**Point defects in crystals that contain aluminium: maximum shift of a host atom, defect formation energy and outward shift of the neighbours**

The maximum shift of a host atom, defect formation energy and outward shift of the neighbours of 10 point defects in crystals that contain aluminium were calculated with PET-OMAD-S in UPET and are tabulated below.

```
crystal     crystal structure                                                       defect  max. shift of a host atom (Å)  defect formation energy (eV)  mean outward shift of neighbours (Å)
Al4RhRu3                Im-3m                                 Al vacancy, cell of 31 atoms                           0.02                         4.512                                 -0.01
Al2Pt            antifluorite                                 Pt vacancy, cell of 23 atoms                           0.02                         3.625                                 -0.02
HfTaAlC                 P-3m1                   C vacancy (next to 6 Ta), cell of 31 atoms                           0.03                         2.746                                  0.01
Hf4Al2CN                P-3m1                                 Al vacancy, cell of 31 atoms                           0.06                         2.527                                 -0.01
AlTc2                  I4/mmm                                 Tc vacancy, cell of 26 atoms                           0.07                         2.477                                 -0.01
AlInSbAs                 Pmm2                                 Al vacancy, cell of 31 atoms                           0.52                         2.330                                 -0.37
TiTaAl6                  Cmmm                   Al vacancy (site 2 of 3), cell of 31 atoms                           0.11                         2.293                                 -0.04
Al5Sb2As2P                 Cm  As-on-Al antisite (next to 3 As and 1 Sb), cell of 30 atoms                           0.11                         1.863                                  0.10
Al5Ni3                   C2/m                   Ni vacancy (site 1 of 2), cell of 31 atoms                           0.11                         1.037                                  0.01
Al2Cu               CdI2 type                          Cu-on-Al antisite, cell of 27 atoms                           0.05                        -0.285                                 -0.04
```

- In most cases the defect formation energy is lower where the maximum shift of a host atom is larger.
- Although the maximum shift of a host atom of the Al vacancy in AlInSbAs is larger than that of the Cu-on-Al antisite in Al2Cu (0.52 Å against 0.05 Å), its defect formation energy is higher (2.330 eV against -0.285 eV).
- Among these crystals the defect formation energy is highest for the Al vacancy in Al4RhRu3 (4.512 eV) and lowest for the Cu-on-Al antisite in Al2Cu (-0.285 eV).

The energies refer to neutral defects and to the exchange of atoms with the pure elements.